This table gathers calculated density and bulk modulus for 12 crystals that contain cadmium. The calculations were done in UPET with PET-MAD-S 1.6. The mean atomic mass simply follows from each formula and does not come from the calculations.

<table>
<tr><th>crystal</th><th>structure</th><th>density (g/cm³)</th><th>mean atomic mass (u)</th><th>bulk modulus (GPa)</th></tr>
<tr><td>Cd3HgTe4</td><td>P-43m</td><td>6.166</td><td>131.0</td><td>37.31</td></tr>
<tr><td>CdSb2</td><td>Pna2_1</td><td>5.514</td><td>118.6</td><td>38.47</td></tr>
<tr><td>Zn2Cd4Te5Se</td><td>Pmm2</td><td>5.644</td><td>108.1</td><td>42.16</td></tr>
<tr><td>Mg5Cd3</td><td>Pmm2</td><td>4.443</td><td>57.3</td><td>45.98</td></tr>
<tr><td>RbKY2Cd2As4</td><td>Cm</td><td>5.044</td><td>82.7</td><td>46.64</td></tr>
<tr><td>CdSn2As2</td><td>R-3m</td><td>6.700</td><td>99.9</td><td>49.41</td></tr>
<tr><td>MgCd3Se2S2</td><td>Cm</td><td>4.601</td><td>72.9</td><td>53.91</td></tr>
<tr><td>Cd2HgSeS2</td><td>P3m1</td><td>5.879</td><td>94.8</td><td>54.09</td></tr>
<tr><td>Cd5TeSe2S2</td><td>I4mm</td><td>6.537</td><td>91.2</td><td>57.27</td></tr>
<tr><td>Zn3CdS4</td><td>P-43m</td><td>4.332</td><td>54.6</td><td>70.47</td></tr>
<tr><td>Cd2C</td><td>antifluorite</td><td>7.942</td><td>78.9</td><td>96.59</td></tr>
<tr><td>CdO</td><td>zinc blende</td><td>6.567</td><td>64.2</td><td>108.06</td></tr>
</table>

As a rule of thumb for this table, the bulk modulus is lower in crystals whose mean atomic mass is higher. The tendency does not hold everywhere. Compare Cd5TeSe2S2 and Mg5Cd3: the mean atomic mass is 91.2 u for Cd5TeSe2S2 and 57.3 u for Mg5Cd3, while the bulk modulus is 57.27 GPa for Cd5TeSe2S2 and 45.98 GPa for Mg5Cd3, so the bulk modulus of Cd5TeSe2S2 is higher. The bulk modulus spans from 37.31 GPa for Cd3HgTe4 to 108.06 GPa for CdO.